The table below lists the density, minimum direct gap and mean nearest-neighbour distance of 13 crystals of three elements, calculated with PBE in GPAW.

```
crystal                    density (g/cm³)  minimum direct gap (eV)  mean nearest-neighbour distance (Å)
Hf3SiO8 (C2/m)                         8.3                    2.701                               1.9345
Ge2PbTe3 (P-3m1)                       6.9                    0.565                               3.0563
AlIn3N4 (P3m1)                         6.1                    0.189                               2.0686
Sc3InN4 (I4/mmm)                       5.4                    0.740                               2.2472
Zn3HgS4 (P3m1)                         5.0                    0.828                               2.3817
CaCdF4 (P4/mmm)                        4.6                    4.256                               2.3792
ZrTi3O8 (Cmmm)                         4.5                    2.063                               1.9779
Cs5RbI6 (P2/m)                         4.2                    3.694                               3.9899
SrIBr (P4/nmm)                         4.2                    3.281                               3.3406
CsCaF3 (cubic perovskite)              4.0                    6.966                               2.4807
ScPO4 (I4_1/amd)                       3.6                    4.714                               1.6647
Al3As2P (I-4m2)                        3.2                    1.870                               2.4409
K4Br3Cl (Pm-3m)                        2.5                    4.490                               3.3060
```

As a rule, the density tends to be lower where the minimum direct gap is larger. Compare CaCdF4 and Al3As2P: CaCdF4 has a larger minimum direct gap, 4.256 eV against 1.870 eV, and still its density of 4.6 g/cm³ is higher than the 3.2 g/cm³ of Al3As2P. The tendency also fails for Hf3SiO8 and Sc3InN4. Although the minimum direct gap of Hf3SiO8 (2.701 eV) is larger than that of Sc3InN4 (0.740 eV), the density of Hf3SiO8 (8.3 g/cm³) is higher than that of Sc3InN4 (5.4 g/cm³).